# Computed change in volume per atom and distance to the site's neighbours for tin-doped crystals

The table that follows reports the change in volume per atom and distance to the site's neighbours of 7 tin-doped crystals, each calculated with PBE in ABINIT.

```
crystal      crystal structure                      defect  change in volume (%)  mean distance to neighbours (Å)
Ga3AlN4                 Pmc2_1  Sn-doped, cell of 32 atoms                   3.7                             2.11
Al3Ga3AsP5                Pmm2  Sn-doped, cell of 24 atoms                   3.3                             2.62
AlGa2B2P5                  R3m  Sn-doped, cell of 30 atoms                   2.3                             2.51
Si                        Ia-3  Sn-doped, cell of 32 atoms                   1.9                             2.61
Al3GaB2P6                   Cm  Sn-doped, cell of 36 atoms                   1.4                             2.49
Al2GaInN4                  R3m  Sn-doped, cell of 32 atoms                   0.5                             2.11
Ga8Sb3As2P3                 Pm  Sn-doped, cell of 32 atoms                  -0.3                             2.64
```

Across these crystals, knowing the change in volume per atom says little about the distance to the site's neighbours. Among these crystals, Sn-doped Ga3AlN4 has the largest change in volume per atom at 3.7 %, while Sn-doped Ga8Sb3As2P3 has the smallest at -0.3 %.